The table below lists the calculated lattice parameter a, bulk modulus and Poisson's ratio of 9 crystals of space group Pmmm that contain iridium, obtained with MACE-MPA-0 in MACE.

| crystal | a (Å) | bulk modulus (GPa) | Poisson's ratio |
|---|---|---|---|
| CoIrRuW | 3.732 | 321 | 0.26 |
| TaCoIrRu | 3.779 | 298 | 0.29 |
| FeNiPdIr | 3.627 | 210 | 0.30 |
| NbCoIrRu | 3.786 | 280 | 0.30 |
| Fe3Ni5Pt3Ir | 3.780 | 221 | 0.31 |
| Ni2CuIr | 2.607 | 207 | 0.31 |
| TiAlCoIr | 3.152 | 214 | 0.35 |
| Al6Cu5Ir | 3.097 | 138 | 0.38 |
| NiIr3Si8 | 3.987 | 178 | 0.41 |

At the top of the range stands NiIr3Si8, with a Poisson's ratio of 0.41. At the bottom stands CoIrRuW, with 0.26. Next, set Poisson's ratio against bulk modulus. On the whole, the crystals with a higher Poisson's ratio are those with a lower bulk modulus. Compare Fe3Ni5Pt3Ir with FeNiPdIr. With 0.31 against 0.30, Fe3Ni5Pt3Ir has the higher Poisson's ratio, and still its bulk modulus is higher: 221 GPa against 210 GPa.